Consider the 12 crystals that contain ruthenium in the table below, whose Fermi velocity and volume per atom have been obtained from PBE calculations run in VASP.

```
crystal      structure  mean Fermi velocity (×10⁵ m/s)  volume per atom (Å³)
ZrRu2Mo         P4/mmm                             3.0                  16.3
TiTaCuRu          P4mm                             2.8                  15.1
LiRu2W         Heusler                             3.9                  13.8
IrRu3            P-6m2                             5.8                  13.9
VRuSi     half-Heusler                             2.2                  15.6
MnRu2Ge        Heusler                             2.9                  13.5
NiRhRu            P3m1                             3.4                  13.1
NiAgRu2           P4mm                             3.2                  14.1
HfRuN2           P-3m1                             2.1                  11.0
TaAgRu2        Heusler                             2.8                  15.7
Al2CuRu         P4/mmm                             6.5                  13.5
CoRu2        CdI2 type                             3.7                  13.0
```

The volume per atom does not follow the Fermi velocity in any obvious way here.